Calculated formation energy, mean nearest-neighbour distance and density for crystals that contain germanium

The formation energy, mean nearest-neighbour distance and density of 8 crystals that contain germanium were calculated with SevenNet-0, using SevenNet, and are collected in the table. The column for mean atomic mass is derived from the formula and does not depend on the calculations.

```
crystal            mean atomic mass (u)  formation energy (eV/atom)  mean nearest-neighbour distance (Å)  density (g/cm³)
Hf3GeO8 (C2/m)                       61                     −3.0545                               1.9977              8.5
Mg4SiGeO8 (P3m1)                     23                     −2.5513                               1.8227              3.5
SiGeO4 (P2)                          27                     −2.2347                               1.6670              3.3
SiGeO4 (P2_12_12)                    27                     −2.0760                               1.8240              5.3
ZnGeO3 (Cm)                          37                     −1.4544                               1.8515              5.4
PdPt3Si3Ge (Pm)                     106                     −0.6219                               2.4465             11.2
Ge2SnS3 (P4/mmm)                     60                     −0.2180                               2.6630              4.5
TiNiSi2Ge2 (F222)                    51                     −0.1872                               2.6184              5.9
```

Across the table, mean nearest-neighbour distance and formation energy tend to increase together: crystals with a larger mean nearest-neighbour distance mostly have a higher formation energy. Hf3GeO8 and SiGeO4 (P2) run counter to this trend. The mean nearest-neighbour distance is 1.9977 Å for Hf3GeO8 and 1.6670 Å for SiGeO4 (P2), whereas the formation energy is −3.0545 eV/atom and −2.2347 eV/atom, so that the formation energy of Hf3GeO8 is lower despite its larger mean nearest-neighbour distance. Separating the 5 crystals that contain oxygen from the others gives mean formation energy values of −2.2742 eV/atom and −0.3424 eV/atom, respectively. The lowest formation energy in the table is that of Hf3GeO8 (−3.0545 eV/atom), and the highest formation energy is that of TiNiSi2Ge2 (−0.1872 eV/atom).